**Computed surface energy and mean nearest-neighbour distance for films that contain strontium**

For 18 films that contain strontium, the surface energy and mean nearest-neighbour distance were calculated with PBEsol, using VASP. The results are given in the following table.

```
crystal           crystal structure    film  surface energy (J/m²)  mean nearest-neighbour distance (Å)
Sr5Mg(10-10)                    R32   6.0 Å                   0.38                                 3.56
K5Sr2Bi3(100)                I4/mmm   8.6 Å                   0.36                                 3.48
BaSrBi(100)                  I4/mmm   7.6 Å                   0.44                                 3.45
SrEuAsI(11-20)                  R3m   4.5 Å                   0.61                                 2.94
SrCl2(010)                     Pnnm  13.3 Å                   0.26                                 2.83
SrMgCuSb2(11-20)               P3m1   8.9 Å                   0.55                                 2.75
SrCd2As2(10-11)               P-3m1   3.4 Å                   0.53                                 2.74
SrAlSi(11-20)                 P-6m2   6.4 Å                   1.04                                 2.70
SrSnP(100)                   P4/nmm   8.6 Å                   0.77                                 2.62
Sr2SO(11-20)                   R-3m   5.9 Å                   0.88                                 2.56
SrMnCuAs2(100)                I-4m2   4.0 Å                   0.86                                 2.49
SrF2(111)                  fluorite  10.0 Å                   0.38                                 2.48
SrLi4P2(10-10)                 R-3m   3.7 Å                   0.88                                 2.43
Sr2VO4(001)                  I4/mmm  12.6 Å                   0.67                                 2.10
BaSrHf2O6(100)                I-42m   5.8 Å                   1.13                                 2.09
SrZrO2(11-20)                   R3m   7.3 Å                   0.48                                 2.09
Sr2HfTiO6(100)                 I4/m   5.6 Å                   1.06                                 2.00
SrGeTeO6(11-20)                P312  10.2 Å                   1.18                                 1.93
```

Crystals with a larger mean nearest-neighbour distance generally had a lower surface energy. An exception to this tendency was SrAlSi(11-20): its mean nearest-neighbour distance was larger than that of SrZrO2(11-20) (2.70 Å against 2.09 Å), yet its surface energy was higher (1.04 J/m² against 0.48 J/m²). The surface energy was highest for SrGeTeO6(11-20), at 1.18 J/m², and lowest for SrCl2(010), at 0.26 J/m². For SrMgCuSb2(11-20) and SrAlSi(11-20), the mean nearest-neighbour distance nearly coincided (2.75 Å against 2.70 Å), but the surface energy did not (0.55 J/m² against 1.04 J/m²). The 6 crystals that contain oxygen had a mean surface energy of 0.90 J/m², against 0.59 J/m² for the others.